Here we summarize r2SCAN calculations in the unnamed plane-wave code of the basal-plane product of resistivity and mean free path and c-axis Drude plasma energy for 9 crystals of three elements.

```
crystal  structure  basal-plane product of resistivity and mean free path (×10⁻¹⁶ Ω m²)  c-axis Drude plasma energy (eV)
Zn2CuAg     P4/mmm                                                                7.832                            8.675
InCu2Au     P4/mmm                                                                8.404                            8.517
ZrTa2C3     I4/mmm                                                                9.380                            7.037
Cu2AgPt      I-4m2                                                                9.466                            6.738
HfMoSi        P3m1                                                               11.829                            3.130
ScHfSb      P4/nmm                                                               12.205                            2.102
Zr2RuN3      P-3m1                                                               13.317                            5.114
CoNiSi4     P4/mmm                                                               13.988                            5.503
NaMgGe      P4/nmm                                                               14.546                            2.016
```

As a rule, the basal-plane product of resistivity and mean free path is smaller where the c-axis Drude plasma energy is higher, with some exceptions. Compare CoNiSi4 and HfMoSi. The c-axis Drude plasma energy is higher for CoNiSi4 (5.503 eV against 3.130 eV), but the basal-plane product of resistivity and mean free path of CoNiSi4 is larger (13.988 ×10⁻¹⁶ Ω m² against 11.829 ×10⁻¹⁶ Ω m²), contrary to the trend. The 3 crystals that contain copper have a mean basal-plane product of resistivity and mean free path of 8.567 ×10⁻¹⁶ Ω m², and the others one of 12.544 ×10⁻¹⁶ Ω m². In this table, NaMgGe has the largest basal-plane product of resistivity and mean free path, at 14.546 ×10⁻¹⁶ Ω m², and Zn2CuAg the smallest, at 7.832 ×10⁻¹⁶ Ω m².